In this section we look at 8 crystals that contain fluorine, whose minimum direct gap, refractive index, static permittivity and effective electron mass were calculated with PBEsol in VASP and are given in the table below.

\begin{tabular}{lrrrr}
\hline
crystal & minimum direct gap (eV) & long-wavelength refractive index & static relative permittivity & electron mass (mₑ) \\
\hline
BeF2 (P6\_222) & 8.198 & 1.3 & 3 & 0.670 \\
KYF4 (R-3m) & 7.224 & 1.5 & 8 & 0.555 \\
KSbF6 (Fm-3m) & 5.365 & 1.3 & 3 & 1.109 \\
KAsF6 (R-3) & 5.104 & 1.4 & 6 & 0.925 \\
CsPbF3 (R3c) & 3.287 & 1.7 & 16 & 0.818 \\
NaO3F (P2\_13) & 2.726 & 1.6 & 6 & 4.534 \\
Mg2ScSe3F (P-6m2) & 1.500 & 2.8 & 22 & 0.665 \\
BaCuSeF (P4/nmm) & 1.345 & 2.5 & 14 & 0.427 \\
\hline
\end{tabular}

On the whole, crystals with a larger minimum direct gap tend to have a lower refractive index, although the trend is not without exceptions. Looking closely, KYF4 and KSbF6 do not fit the pattern. The minimum direct gap is 7.224 eV for KYF4 and 5.365 eV for KSbF6, while the refractive index is 1.5 for KYF4 and 1.3 for KSbF6, so the refractive index of KYF4 is higher. In the table, BeF2 has the largest minimum direct gap and BaCuSeF the smallest, with values of 8.198 eV and 1.345 eV respectively.